# Calculated net spin moment per atom and work function for films that contain vanadium

The table below lists the net spin moment per atom and work function of 7 films that contain vanadium. All values were calculated with WC in SIESTA 5.4.2. For the geometry, structures that had previously been relaxed with PBEsol were used.

| crystal | crystal structure | film | net moment per atom (μB) | work function (eV) |
|---|---|---|---|---|
| TiVO4(100) | P-42_1m | 4.6 Å | 0.164 | 5.1 |
| VO2(100) | – | 11 Å, O at the surface | 0.332 | 5.7 |
| HfVO4(100) | P-42_1m | 7.0 Å | 0.167 | 4.7 |
| V2FeRu(110) | P4/mmm | 4.1 Å | 0.022 | 4.4 |
| VAlCo2(110) | Heusler | 6.0 Å | 0.024 | 4.6 |
| V5S2O8(100) | – | 11 Å, S at the surface | 0.329 | 5.8 |
| V5Se2O8(100) | – | 11 Å, Se at the surface | 0.346 | 5.3 |

Crystals with a larger net spin moment per atom tended to have a larger work function as well. This did not hold for V5Se2O8(100) and V5S2O8(100). The net spin moment per atom of V5Se2O8(100) was larger, 0.346 μB against 0.329 μB, yet its work function was smaller, 5.3 eV against 5.8 eV. The largest net spin moment per atom in the table was found for V5Se2O8(100), at 0.346 μB, while the smallest net spin moment per atom was that of V2FeRu(110), at 0.022 μB.